# Crystals that contain manganese, calculated net spin moments per atom

Calculated net spin moments per atom for 11 crystals that contain manganese. Method WC, program FLEUR. Crystal structures were relaxed with PBEsol before these calculations. The mean atomic mass needs no calculation and is given from the formula.

```
crystal,structure,net moment per atom (μB),mean atomic mass (u)
MnFePt6,P4/mmm,1.068,160.16
MnHgTe2,Cm,0.000,127.68
MnZnTe2,Cm,0.000,93.88
MnNi6Pd5,P4/mmm,0.737,78.27
MnPdGe,P-62m,1.114,78.00
MnFeCo6Ni6Pt2,I-42m,1.173,75.42
MnAs,NiAs type,1.234,64.93
MnZn4Ni3,P4/mmm,0.351,61.57
MnFe2Ni9,P4/mmm,1.206,57.91
MnFe2,C2/m,0.000,55.54
MnSi,P2_13,0.459,41.51
```

The table gives no clear link between net spin moment per atom and mean atomic mass.